Density of states near the Fermi level and work function of films that contain nitrogen

The table below covers 14 films that contain nitrogen. The density of states near the Fermi level and work function in it were calculated with PBE+rVV10L, using VASP. Before these calculations, the crystal structures had already been relaxed with PBE.

| crystal | crystal structure | film | DOS within 0.2 eV of the Fermi level (states/eV per atom) | work function (eV) |
|---|---|---|---|---|
| HfTiN(100) | Pmn2_1 | 6.3 Å | 1.014 | 3.3 |
| Ti2N(100) | rutile | 19.8 Å | 0.739 | 3.4 |
| RuWN(100) | P4/nmm | 7.1 Å | 0.665 | 4.7 |
| TiN(001) | rock salt | 4.3 Å | 0.589 | 2.7 |
| Ti3Ta2N5(110) | – | 8 Å, Ta at the surface | 0.579 | 4.2 |
| Zr2Ti3N5(110) | – | 8 Å, Zr at the surface | 0.560 | 3.4 |
| MoN(11-20) | WC type | 10.1 Å | 0.551 | 4.4 |
| Hf2Ti3N5(110) | – | 8 Å, Hf at the surface | 0.548 | 3.8 |
| WN(11-20) | WC type | 14.3 Å | 0.524 | 4.6 |
| Hf2TiCN2(010) | Imm2 | 4.5 Å | 0.501 | 2.7 |
| HfN(001) | rock salt | 4.5 Å | 0.479 | 3.0 |
| TaMoN2(10-10) | P-3m1 | 7.5 Å | 0.454 | 4.5 |
| Sc4In2SbN5(10-10) | – | 11 Å, Sb at the surface | 0.296 | 3.9 |
| ZrHf2CN2(001) | I4/mmm | 6.9 Å | 0.257 | 2.6 |

The work function spans from 2.6 eV for ZrHf2CN2(001) up to 4.7 eV for RuWN(100). Knowing the work function of a crystal in this table doesn't really tell you much about its density of states near the Fermi level. For the work function, the 5 crystals that contain hafnium give a mean of 3.1 eV, and all the others a mean of 4.0 eV.